Calculated minimum direct gaps of crystals that contain sulfur

optB86b-vdW calculations in VASP give the minimum direct gaps of the 8 crystals that contain sulfur listed here. Relaxation of the structures was done separately, with rev-vdW-DF2. The mean atomic mass needs no calculation beyond the formula.

| crystal | structure | minimum direct gap (eV) | mean atomic mass (u) |
|---|---|---|---|
| MgSnS2 | P4mm | 1.24 | 52 |
| GeS | Pnma | 1.18 | 52 |
| Mo2SeS3 | P3m1 | 1.28 | 61 |
| GeSb2S4 | R3m | 0.22 | 63 |
| Ge2SeS | Pmc2_1 | 0.90 | 64 |
| WMoS4 | P-6m2 | 1.51 | 68 |
| W2SeS3 | P3m1 | 1.40 | 90 |
| GeBi2Te2S2 | R3m | 0.20 | 116 |

Sorting by mean atomic mass leaves the minimum direct gap without any clear pattern. Averaged over the 4 crystals that contain germanium, the minimum direct gap is 0.62 eV, against 1.36 eV for the others.

For GeSb2S4, mean atomic mass 63 u and minimum direct gap 0.22 eV, for Ge2SeS, 64 u and 0.90 eV: close in mean atomic mass, clearly apart in minimum direct gap. Of all entries, WMoS4 has the largest minimum direct gap (1.51 eV) and GeBi2Te2S2 the smallest (0.20 eV).